**Calculated work function, mean nearest-neighbour distance and maximum atomic spin moment of films with (11-20) faces**

The table below lists the calculated work function, mean nearest-neighbour distance and maximum atomic spin moment of 6 films with (11-20) faces, obtained with PBEsol in Quantum ESPRESSO 7.5.

| crystal | crystal structure | film | work function (eV) | mean nearest-neighbour distance (Å) | max. spin moment of an atom (μB) |
|---|---|---|---|---|---|
| FeCo(11-20) | R-3m | 7.5 Å | 4.2 | 2.3906 | 2.890 |
| MnCoGe(11-20) | P6_3/mmc | 8.0 Å | 4.8 | 2.3856 | 2.783 |
| NbCrAlC(11-20) | P-6m2 | 6.0 Å | 3.8 | 2.1463 | 1.638 |
| Sc2V(11-20) | P-6m2 | 4.7 Å | 3.6 | 2.6346 | 1.408 |
| Ni2Pd(11-20) | CdI2 type | 6.5 Å | 4.7 | 2.4056 | 0.864 |
| NiCu(11-20) | R-3m | 3.7 Å | 4.6 | 2.3653 | 0.585 |

Reading down the column, Sc2V(11-20) has the largest mean nearest-neighbour distance, 2.6346 Å, and NbCrAlC(11-20) the smallest, 2.1463 Å. If the crystals are sorted by work function, the mean nearest-neighbour distance column does not follow in any clear way.